Below are 13 crystals of three elements with their minimum direct gap and density. All values were calculated in Quantum ESPRESSO 7.5 at the vdW-DF3-opt1 level.

```
crystal           minimum direct gap (eV)  density (g/cm³)
H9C14I (Pnma)                       2.419             1.97
Mg3ZnS4 (P-43m)                     2.869             2.55
Mg2PN3 (Cmc2_1)                     4.461             3.10
Mg2AsN3 (Cmc2_1)                    2.663             3.75
BaZnO2 (R-3m)                       3.172             4.49
KNbO3 (Amm2)                        2.719             4.65
PTeI (P3m1)                         0.845             5.43
Cd2HgS3 (P3m1)                      0.270             5.72
Ge2TeSe (Pmn2_1)                    0.443             5.81
SbTeI (P3m1)                        0.766             5.88
TiAl2Ru (F-43m)                     0.441             5.92
BiTeI (P3m1)                        1.129             6.87
Pb2TeSe (Pmn2_1)                    0.405             8.18
```

The largest minimum direct gap in the table is that of Mg2PN3 (4.461 eV), the smallest that of Cd2HgS3 (0.270 eV). In crystals whose density is higher, the minimum direct gap is mostly smaller. Against the trend, BaZnO2 has a minimum direct gap of 3.172 eV, larger than the 2.419 eV of H9C14I, even though its density of 4.49 g/cm³ is higher than the 1.97 g/cm³ of H9C14I. The 3 crystals that contain magnesium have a mean minimum direct gap of 3.331 eV, the others one of 1.261 eV.